This table collects 13 crystals that contain vanadium together with their maximum atomic spin moments. The values come from calculations with r2SCAN, run in the unnamed code. The crystal structures themselves come from an earlier relaxation with PBE+D3(BJ), a separate method. You do not need a calculation for the mean atomic mass: it comes straight from the formula.

```
crystal           mean atomic mass (u)  max. spin moment of an atom (μB)
ZrVS4 (P-6m2)                     45.1                             1.042
ScVF6 (P-31m)                     26.2                             1.533
Nb3VSe8 (P3m1)                    80.1                             1.099
VSnTe4 (P3m1)                    113.3                             1.895
VSnS4 (P3m1)                      49.6                             1.175
VWS4 (P-3m1)                      60.5                             0.840
VSnTe4 (P2/m)                    113.3                             1.619
V2TeSeS2 (P3m1)                   62.1                             0.999
VW3Se8 (P3m1)                    102.9                             0.990
VMoS4 (P-3m1)                     45.9                             0.841
VSnSe4 (P3m1)                     80.9                             1.432
ScVCl6 (P-31m)                    38.6                             1.708
Hf2V2SeS7 (P3m1)                  63.5                             1.211
```

The maximum atomic spin moment runs from 0.840 μB for VWS4 up to 1.895 μB for VSnTe4 (P3m1). Knowing the maximum atomic spin moment of a crystal here does not tell you much about its mean atomic mass. Averaged over the 6 crystals that contain sulfur, the maximum atomic spin moment is 1.018 μB. Over all the others, it is 1.468 μB.